The table below lists the density, mean nearest-neighbour distance and lattice parameter c of 12 crystals of space group P4/nmm that contain carbon, as calculated with MACE-MPA-0 in MACE. The column of mean atomic masses is derived from the formulas and not from the calculations.

| crystal | density (g/cm³) | mean nearest-neighbour distance (Å) | c (Å) | mean atomic mass (u) |
|---|---|---|---|---|
| HfTaC2 | 13.52 | 2.2430 | 9.10 | 95.9 |
| TaNbC2 | 10.93 | 2.2246 | 8.98 | 74.5 |
| LuNiBC | 9.38 | 1.8347 | 7.37 | 64.1 |
| HfTiC2 | 9.00 | 2.1838 | 9.00 | 62.6 |
| Nb2CN | 7.78 | 2.1607 | 9.13 | 53.0 |
| NbCrC | 7.37 | 2.0282 | 7.21 | 52.3 |
| ZrNbC2 | 7.05 | 2.2599 | 9.22 | 52.0 |
| NbVC | 7.01 | 2.0723 | 7.42 | 52.0 |
| Zr2CN | 6.81 | 2.2960 | 9.31 | 52.1 |
| YNiBC | 5.83 | 1.8811 | 7.54 | 42.6 |
| TiVC | 5.31 | 2.0344 | 7.36 | 36.9 |
| CaGeBC | 3.75 | 1.9300 | 8.15 | 33.9 |

A general tendency may be observed here: the larger the mean nearest-neighbour distance, the larger, as a rule, the lattice parameter c. The tendency does not hold in every case. Compare TiVC and YNiBC: the former has the larger mean nearest-neighbour distance (2.0344 Å against 1.8811 Å), but its lattice parameter c is smaller (7.36 Å against 7.54 Å). The mean lattice parameter c is 7.69 Å among the 3 crystals that contain boron and 8.53 Å among the rest.